## Computed work function, mean nearest-neighbour distance, surface energy and density of states near the Fermi level for films that contain nickel

The following table summarizes the work function, mean nearest-neighbour distance, surface energy and density of states near the Fermi level of 9 films that contain nickel, as calculated with the unnamed code at the r2SCAN level.

```json
[
  {"crystal": "NiCuAgSn(010)", "crystal structure": "P2_1/m", "film": "4.3 Å", "work function (eV)": 4.37, "mean nearest-neighbour distance (Å)": 2.554, "surface energy (J/m²)": 0.96, "DOS within 0.2 eV of the Fermi level (states/eV per atom)": 0.61},
  {"crystal": "Ni2PtRu3(100)", "crystal structure": "Pmma", "film": "5.6 Å", "work function (eV)": 4.90, "mean nearest-neighbour distance (Å)": 2.516, "surface energy (J/m²)": 2.64, "DOS within 0.2 eV of the Fermi level (states/eV per atom)": 1.51},
  {"crystal": "Ni3Sn(10-10)", "crystal structure": "P6_3/mmc", "film": "9.1 Å", "work function (eV)": 4.49, "mean nearest-neighbour distance (Å)": 2.481, "surface energy (J/m²)": 1.46, "DOS within 0.2 eV of the Fermi level (states/eV per atom)": 1.01},
  {"crystal": "Al4CoNiRu2(100)", "crystal structure": "I4/mmm", "film": "6.2 Å", "work function (eV)": 4.88, "mean nearest-neighbour distance (Å)": 2.480, "surface energy (J/m²)": 2.25, "DOS within 0.2 eV of the Fermi level (states/eV per atom)": 0.64},
  {"crystal": "Al6NiCuPt2(11-20)", "crystal structure": "P3m1", "film": "6.2 Å", "work function (eV)": 4.77, "mean nearest-neighbour distance (Å)": 2.465, "surface energy (J/m²)": 1.55, "DOS within 0.2 eV of the Fermi level (states/eV per atom)": 0.38},
  {"crystal": "Al5Co2NiIr2(110)", "crystal structure": "P2/m", "film": "5.3 Å", "work function (eV)": 4.50, "mean nearest-neighbour distance (Å)": 2.416, "surface energy (J/m²)": 2.73, "DOS within 0.2 eV of the Fermi level (states/eV per atom)": 0.59},
  {"crystal": "NiPdGe2(010)", "crystal structure": "P2_1/m", "film": "7.0 Å", "work function (eV)": 4.57, "mean nearest-neighbour distance (Å)": 2.351, "surface energy (J/m²)": 1.38, "DOS within 0.2 eV of the Fermi level (states/eV per atom)": 0.42},
  {"crystal": "NiSi2(311)", "crystal structure": "fluorite", "film": "14.6 Å", "work function (eV)": 4.97, "mean nearest-neighbour distance (Å)": 2.290, "surface energy (J/m²)": 1.40, "DOS within 0.2 eV of the Fermi level (states/eV per atom)": 0.19},
  {"crystal": "ZnBe6Ni(11-20)", "crystal structure": "R-3m", "film": "5.5 Å", "work function (eV)": 5.03, "mean nearest-neighbour distance (Å)": 2.208, "surface energy (J/m²)": 1.78, "DOS within 0.2 eV of the Fermi level (states/eV per atom)": 0.35}
]
```

Of all entries, Ni2PtRu3(100) shows the highest density of states near the Fermi level (1.51 states/eV per atom) and NiSi2(311) the lowest (0.19 states/eV per atom). Crystals with a higher density of states near the Fermi level tend to have a larger mean nearest-neighbour distance as well. This tendency does not hold for Ni3Sn(10-10) and NiCuAgSn(010). Although Ni3Sn(10-10) has the higher density of states near the Fermi level of the two (1.01 states/eV per atom against 0.61 states/eV per atom), its mean nearest-neighbour distance, 2.481 Å, is smaller than that of NiCuAgSn(010), 2.554 Å.